The following values of surface energy, ionisation energy and electron affinity were obtained from LDA calculations in GPAW for 9 films that contain tellurium.

| crystal | crystal structure | film | surface energy (J/m²) | ionisation energy (eV) | electron affinity (eV) |
|---|---|---|---|---|---|
| Bi3SbTe4S2(010) | Cm | 8.5 Å | 0.50 | 4.83 | 4.454 |
| AgInTe2(110) | I-42d | 9.0 Å | 0.39 | 5.28 | 4.270 |
| Ge2SnTe2Se(11-20) | P3m1 | 4.1 Å | 0.37 | 4.78 | 4.182 |
| Pb3TeSeS(11-20) | P3m1 | 4.3 Å | 0.34 | 4.98 | 3.575 |
| PbTe(110) | rock salt | 4.5 Å | 0.33 | 4.84 | 3.897 |
| CdTe(10-10) | wurtzite | 3.9 Å | 0.30 | 5.48 | 3.777 |
| GaAuTe2(11-20) | P3m1 | 6.6 Å | 0.26 | 5.29 | 4.935 |
| Hg2TeSe(11-20) | P3m1 | 6.6 Å | 0.24 | 5.50 | 4.472 |
| Hg3TeS2(11-20) | P3m1 | 4.3 Å | 0.22 | 5.47 | 4.261 |

On the whole, a higher ionisation energy goes together with a lower surface energy in this table. One exception concerns AgInTe2(110) and PbTe(110). The ionisation energy is higher for AgInTe2(110) (5.28 eV) than for PbTe(110) (4.84 eV), while the surface energy of AgInTe2(110), at 0.39 J/m², is higher than that of PbTe(110), at 0.33 J/m². Of all crystals listed, Bi3SbTe4S2(010) has the highest surface energy (0.50 J/m²), while Hg3TeS2(11-20) has the lowest (0.22 J/m²). For AgInTe2(110) and GaAuTe2(11-20), the ionisation energy is nearly equal (5.28 eV and 5.29 eV), while the surface energy differs markedly (0.39 J/m² and 0.26 J/m²).